Calculated mean nearest-neighbour distance and formation energy of crystals of space group P2/m

This table holds calculated mean nearest-neighbour distance and formation energy for 12 crystals of space group P2/m. The method is PBEsol, the program VASP. The mean atomic mass needs no calculation beyond the formula. These results say nothing about whether every crystal listed can be made. Some of them exist only on paper.

```
crystal     mean nearest-neighbour distance (Å)  formation energy (eV/atom)  mean atomic mass (u)
YSc4BN6                                  2.1025                      -1.329                    30
Mg5Zn                                    2.9213                      -0.007                    31
TiTaV2O8                                 1.9347                      -2.724                    38
Sc3AlIn2N6                               2.1949                      -1.126                    40
TiGe4SnO8                                1.9766                      -1.701                    42
Co2CuPdO4                                1.8891                      -0.939                    44
Al6CoCu4Rh                               2.4805                      -0.295                    48
Al6Cu2Ir                                 2.4991                      -0.245                    53
Al5Cu2Ru3                                2.5429                      -0.565                    57
BaLaSi4                                  2.6385                      -0.513                    65
CuAu3Si4                                 2.4743                       0.067                    96
In4Cu3Au                                 2.5929                      -0.033                   106
```

Mg5Zn has the largest mean nearest-neighbour distance, 2.9213 Å, and Co2CuPdO4 the smallest, 1.8891 Å. Formation energy and mean nearest-neighbour distance tend to rise together, with a higher formation energy mostly paired with a larger mean nearest-neighbour distance. One exception is CuAu3Si4. Its formation energy is higher than that of BaLaSi4, 0.067 eV/atom against -0.513 eV/atom, but its mean nearest-neighbour distance is smaller, 2.4743 Å against 2.6385 Å.